Computed values of volume per atom, bulk modulus and lattice parameter c for crystals of space group P6_3/mmc that contain selenium

Below are 6 crystals of space group P6_3/mmc that contain selenium with their volume per atom, bulk modulus and lattice parameter c. All values are calculated, with optB88-vdW in CP2K 2026.2.

```json
[
  {"crystal": "MoSe2", "volume per atom (Å³)": 21.6, "bulk modulus (GPa)": 46.1, "c (Å)": 13.3015},
  {"crystal": "InSe", "volume per atom (Å³)": 31.0, "bulk modulus (GPa)": 25.8, "c (Å)": 17.0793},
  {"crystal": "WSe2", "volume per atom (Å³)": 21.3, "bulk modulus (GPa)": 47.4, "c (Å)": 13.3011},
  {"crystal": "HfSe2", "volume per atom (Å³)": 25.8, "bulk modulus (GPa)": 37.0, "c (Å)": 13.1910},
  {"crystal": "LiTaSe2", "volume per atom (Å³)": 18.4, "bulk modulus (GPa)": 73.0, "c (Å)": 13.6044},
  {"crystal": "RuSe2", "volume per atom (Å³)": 21.2, "bulk modulus (GPa)": 47.7, "c (Å)": 12.1728}
]
```

If I rank the crystals by bulk modulus and then by volume per atom, the second list is the first one reversed. The bulk modulus of LiTaSe2, 73.0 GPa, is the highest in the table, and that of InSe, 25.8 GPa, is the lowest.